Table of shear modulus, minimum optical phonon frequency and transverse speed of sound: crystals of space group Imm2 that contain sulfur

The following table gives shear modulus, minimum optical phonon frequency and transverse speed of sound for 9 crystals of space group Imm2 that contain sulfur. These are calculated values, obtained with MACE 0.3.16 at the MACE-MPA-0 level.

\begin{tabular}{lrrr}
\hline
crystal & shear modulus (GPa) & min. optical phonon at Γ (cm⁻¹) & transverse speed of sound (km/s) \\
\hline
TiNiS2 & 37 & 76.49 & 2.8 \\
Mg2Zn2CdS5 & 22 & 47.10 & 2.6 \\
Ge2SeS3 & 29 & 77.14 & 2.6 \\
Mg7Se6S & 19 & 40.09 & 2.5 \\
Mg2CdSe2S & 17 & 55.01 & 2.1 \\
Zn3TeSeS & 22 & 49.20 & 2.1 \\
Hf2SeS3 & 24 & 43.78 & 2.0 \\
CdHg2S3 & 15 & 27.21 & 1.5 \\
CdHg2Se2S & 13 & 24.84 & 1.4 \\
\hline
\end{tabular}

Crystals whose transverse speed of sound is higher mostly show a higher minimum optical phonon frequency as well. This does not hold for every pair. Mg2Zn2CdS5 has the higher transverse speed of sound (2.6 km/s against 2.1 km/s for Mg2CdSe2S), yet its minimum optical phonon frequency is lower: 47.10 cm⁻¹ against 55.01 cm⁻¹. These results say nothing about whether every crystal listed can be synthesised. Some are known only from calculation.